Each row is one of 6 point defects in crystals that contain antimony. The columns hold outward shift of the neighbours, maximum shift of a host atom and maximum gap near the Fermi level. The values come from PBE+D3(BJ) calculations run in VASP.

```
crystal       crystal structure                                                                        defect  mean outward shift of neighbours (Å)  max. shift of a host atom (Å)  max. gap near the Fermi level (eV)
Sb6Te8S                    C2/m                                   Sb vacancy (next to 6 Te), cell of 29 atoms                                −0.123                           0.21                                0.27
Sb2As2Te3Se3                 Cm                                    Te vacancy (site 2 of 3), cell of 29 atoms                                −0.211                           0.31                                0.27
Sb2S3                      R-3m  S-on-Sb antisite, +1.5% biaxial strain in the (0001) plane, cell of 35 atoms                                −0.005                           0.15                                0.47
SbSeI                      Pnma                                            I-on-Se antisite, cell of 24 atoms                                 0.194                           0.35                                1.18
Sb2SeSI2                 Pmn2_1                                                   S vacancy, cell of 23 atoms                                −0.167                           0.48                                1.32
SbSI                       Pnma                                                  Sb vacancy, cell of 23 atoms                                 0.018                           0.39                                1.39
```

A larger maximum shift of a host atom tends to go with a larger maximum gap near the Fermi level. The Te vacancy in Sb2As2Te3Se3 and the S-on-Sb antisite in Sb2S3 run against this tendency. The maximum shift of a host atom of the Te vacancy in Sb2As2Te3Se3 is larger, at 0.31 Å against 0.15 Å. Yet its maximum gap near the Fermi level is smaller, at 0.27 eV against 0.47 eV.

The maximum shift of a host atom ranges from 0.15 Å for the S-on-Sb antisite in Sb2S3 to 0.48 Å for the S vacancy in Sb2SeSI2. For the 3 crystals that contain iodine, the maximum shift of a host atom averages 0.41 Å. For all others it averages 0.22 Å.